Computed change in volume per atom, density of states near the Fermi level and distance to the site's neighbours of point defects in crystals that contain lithium

The table below contains 10 point defects in crystals that contain lithium. For each of them it gives the change in volume per atom, density of states near the Fermi level and distance to the site's neighbours, which were calculated with PBEsol using VASP 6.6.1.

| crystal | crystal structure | defect | change in volume (%) | DOS within 0.4 eV of the Fermi level (states/eV per atom) | mean distance to neighbours (Å) |
|---|---|---|---|---|---|
| LiAg3 | I4/mmm | 16.7% Ni | -5.97 | 0.37 | 2.756 |
| LiBi | P4/mmm | Ge-doped, cell of 32 atoms | -1.93 | 0.33 | 3.087 |
| Li6AlCu | P-6m2 | 5.56% Ag | -1.80 | 0.37 | 2.773 |
| Li3Mg3Ag2 | Amm2 | 8.33% Au | -1.70 | 0.35 | 2.869 |
| Li5In4 | P-3m1 | Al-doped, cell of 36 atoms | -0.97 | 0.17 | 3.060 |
| LiPd | CsCl type | Pt-doped, cell of 32 atoms | -0.21 | 0.34 | 2.540 |
| LiGa2Ir | Heusler | Ge-doped, cell of 32 atoms | 0.16 | 0.38 | 2.585 |
| LiInO | P4/mmm | Hg-doped, cell of 24 atoms | 0.30 | 0.18 | 2.535 |
| LiAgOs2O6 | R32 | C-doped, cell of 40 atoms | 0.90 | 0.55 | 2.068 |
| LiCoAs | P4/nmm | 25% Ga | 1.07 | 0.63 | 2.652 |

- As a general tendency, the distance to the site's neighbours is smaller where the change in volume per atom is larger.
- Compare Al-doped Li5In4 with LiAg3 with 16.7% Ni. Although Al-doped Li5In4 has the larger change in volume per atom (-0.97 %, against -5.97 % for LiAg3 with 16.7% Ni), its distance to the site's neighbours of 3.060 Å is larger than the 2.756 Å of LiAg3 with 16.7% Ni.
- Ge-doped LiBi has the largest distance to the site's neighbours in this set, 3.087 Å, while C-doped LiAgOs2O6 has the smallest, 2.068 Å.